This table gives calculated values of the substitution energy and distance to the site's neighbours for 13 phosphorus-doped crystals, obtained with PBEsol in the unnamed code.

| crystal | crystal structure | defect | substitution energy (eV) | mean distance to neighbours (Å) |
|---|---|---|---|---|
| ScB2 | P6/mmm | P-doped, cell of 24 atoms | -0.39 | 1.93 |
| Nb3Te | Pm-3n | P-doped, cell of 32 atoms | -0.94 | 2.84 |
| RuB2 | Pmmn | P-doped, cell of 24 atoms | 1.44 | 2.03 |
| SrCaRu2O6 | Amm2 | P-doped, cell of 30 atoms | 5.04 | 2.03 |
| CuSn3O4 | – | P-doped, sheet, cell of 32 atoms | 5.01 | 2.58 |
| Si3Ge3SnC | Pmm2 | P-doped, cell of 32 atoms | -1.84 | 2.38 |
| ZrSnTeS3 | – | P-doped, sheet, cell of 36 atoms | 2.15 | 2.53 |
| SnO2 | Pbcn | P-doped, cell of 24 atoms | 5.34 | 2.19 |
| Mg2ZnCdO4 | P3m1 | P-doped, cell of 32 atoms | 3.88 | 2.30 |
| Si5Ge6Pb | P3m1 | P-doped, cell of 36 atoms | -0.21 | 2.52 |
| CoPtO2 | R-3m | P-doped, cell of 28 atoms | 3.00 | 2.05 |
| V5S4 | I4/m | P-doped, cell of 27 atoms | 0.43 | 2.39 |
| VSiC2 | P3m1 | P-doped, cell of 48 atoms | 0.51 | 1.83 |

Sorted by substitution energy, the crystals show no systematic order in distance to the site's neighbours. The substitution energy ranges from -1.84 eV for P-doped Si3Ge3SnC to 5.34 eV for P-doped SnO2.

All defects considered are neutral. Their energies are given for atoms exchanged with the pure elements.